Crystals that contain tin: effective electron mass and Young's modulus

This table holds calculated effective electron mass and Young's modulus for 17 crystals that contain tin. The method is PBEsol, the program VASP.

\begin{tabular}{lrr}
\hline
crystal & electron mass (mₑ) & Young's modulus (GPa) \\
\hline
SiGeSn2O8 (Pmmm) & 0.22 & 271.8 \\
Si6SnC5 (P31m) & 0.44 & 271.6 \\
HfGe2SnO8 (Cmmm) & 0.28 & 283.0 \\
SiGeSn2O8 (Imm2) & 0.23 & 254.7 \\
AlSnBrN2 (I-4m2) & 0.07 & 159.9 \\
BaHf2SnO6 (Pmm2) & 0.88 & 191.7 \\
Zn2GeSnO6 (C2/m) & 0.22 & 176.8 \\
Be2GeSnAs4 (I-4) & 0.29 & 115.5 \\
MgCdGeSnO6 (R3) & 0.23 & 224.8 \\
Sn3N4 (I-43d) & 0.09 & 101.0 \\
Si2SnC3 (P3m1) & 0.31 & 323.2 \\
Ca3Ga3Ge2SnH3 (R3) & 0.26 & 94.1 \\
CdSnP2 (I-42d) & 0.04 & 78.5 \\
Cs2HgSnTe4 (I-42m) & 0.29 & 19.0 \\
CdSnPbCl6 (P312) & 0.37 & 28.6 \\
K4SnO4 (P-43m) & 0.45 & 8.8 \\
SnSbClO2 (Cmcm) & 0.30 & 74.8 \\
\hline
\end{tabular}

In this table, effective electron mass and Young's modulus show no clear relation. The Young's modulus is highest for Si2SnC3 and lowest for K4SnO4, at 323.2 GPa and 8.8 GPa.